The band gap and maximum atomic spin moment of crystals of space group R-3m that contain oxygen

Collected here are the band gap and maximum atomic spin moment of 9 crystals of space group R-3m that contain oxygen, as obtained from PBEsol calculations in VASP. Prior to the calculations reported here, each structure was relaxed with PBE. No calculation is needed for the mean atomic mass, which is given by the formula.

```
crystal    mean atomic mass (u)  band gap (eV)  max. spin moment of an atom (μB)
Li2FeIrO4                    41          0.000                              3.90
FeO                          36          0.000                              3.39
CuCrO2                       37          0.909                              2.88
CrAgO2                       48          0.282                              2.85
MnCo6O8                      36          0.000                              2.77
MnNi6O8                      36          0.747                              2.74
MgNiO2                       29          0.949                              1.53
ZnNiO2                       39          0.396                              1.52
CaNiO2                       33          1.018                              1.50
```

On the whole, a larger band gap goes with a smaller maximum atomic spin moment in this table. Compared with MnCo6O8, CuCrO2 has the larger band gap (0.909 eV against 0.000 eV). Even so, its maximum atomic spin moment is larger: 2.88 μB against 2.77 μB. Li2FeIrO4 has the largest maximum atomic spin moment in the table, 3.90 μB, and CaNiO2 the smallest maximum atomic spin moment, 1.50 μB. The 4 crystals that contain nickel have a mean maximum atomic spin moment of 1.82 μB, the others one of 3.16 μB.